Crystals that contain selenium: longitudinal speed of sound, elastic constant C33, elastic constant C12 and Poisson's ratio

The values in the table are computed ones: the longitudinal speed of sound, elastic constant C33, elastic constant C12 and Poisson's ratio of 10 crystals that contain selenium, from vdW-DF-cx runs in SIESTA 5.4.2.

| crystal | structure | longitudinal speed of sound (km/s) | C33 (GPa) | C12 (GPa) | Poisson's ratio |
|---|---|---|---|---|---|
| In2CdSe4 | I-4 | 3.22 | 50.0 | 28.9 | 0.3045 |
| Pb2SeS | R-3m | 3.49 | 78.1 | 27.3 | 0.2642 |
| AlHgSbSe | R3m | 3.62 | 96.3 | 36.2 | 0.3258 |
| Sn2PbSe2S | P3m1 | 3.88 | 80.0 | 28.9 | 0.2663 |
| RbSr3AsSe2 | P4/mmm | 3.90 | 102.4 | 5.4 | 0.2739 |
| GePbSeS | R3m | 3.96 | 84.7 | 26.8 | 0.2500 |
| AlCdSbSe | R3m | 4.05 | 94.6 | 36.0 | 0.3195 |
| Sn2SeS | R-3m | 4.16 | 76.8 | 26.9 | 0.2588 |
| MgSe | wurtzite | 4.51 | 65.5 | 39.5 | 0.3586 |
| Al3CuP2Se2 | P-4m2 | 5.85 | 103.1 | 37.5 | 0.3087 |

Sorted from the highest elastic constant C12 to the lowest elastic constant C12, the list starts with MgSe at 39.5 GPa and ends with RbSr3AsSe2 at 5.4 GPa. The elastic constant C12 and the Poisson's ratio broadly move together here. Where the elastic constant C12 is higher, the Poisson's ratio is mostly higher too. Compare Pb2SeS with RbSr3AsSe2. Although Pb2SeS has a higher elastic constant C12 (27.3 GPa versus 5.4 GPa), its Poisson's ratio is lower (0.2642 versus 0.2739). The 3 crystals that contain aluminium have a mean elastic constant C12 of 36.6 GPa, the others one of 26.2 GPa.